Point defects in crystals that contain tellurium, distance to the site's neighbours and change in volume per atom

Calculated values of the distance to the site's neighbours and change in volume per atom follow for 11 point defects in crystals that contain tellurium. The method is PBEsol, and the program is the unnamed code.

| crystal | crystal structure | defect | mean distance to neighbours (Å) | change in volume (%) |
|---|---|---|---|---|
| CdTe | P3_121 | 16.7% Mn | 2.7325 | -2.0 |
| Ga2Te3 | I4_1md | P-doped, cell of 30 atoms | 2.3031 | -1.3 |
| Cu2HgSiTe4 | I-42m | Ag-doped, cell of 40 atoms | 2.7331 | -0.8 |
| Hg4TeS3 | P-43m | Cl-doped, cell of 32 atoms | 2.8373 | -0.3 |
| NbAu3Te4 | P-43m | Bi-doped, cell of 32 atoms | 2.7884 | -0.1 |
| In3AgP2Te2 | P-4m2 | Si-doped, cell of 32 atoms | 2.5558 | 0.1 |
| AlCd2AgTe4 | Pmm2 | Br-doped, cell of 32 atoms | 3.0802 | 1.1 |
| In4Te3 | R-3m | Pb-doped, cell of 28 atoms | 3.1824 | 1.2 |
| Zn2TeSe | P3m1 | I-doped, cell of 36 atoms | 2.8087 | 1.5 |
| HgTe | zinc blende | Ca-doped, cell of 32 atoms | 3.0131 | 1.5 |
| CdCuAgSiTe4 | I-4 | Bi-doped, cell of 40 atoms | 2.9510 | 2.4 |

Highest value of change in volume per atom: Bi-doped CdCuAgSiTe4, 2.4 %. Lowest value: CdTe with 16.7% Mn, -2.0 %. The change in volume per atom and the distance to the site's neighbours tend to rise together. An exception: Bi-doped CdCuAgSiTe4, with a larger change in volume per atom than Pb-doped In4Te3 (2.4 % against 1.2 %), has a distance to the site's neighbours of 2.9510 Å, which is smaller than the 3.1824 Å of Pb-doped In4Te3. Mean change in volume per atom: 1.2 % for the 3 crystals that contain silver, 0.0 % for the rest.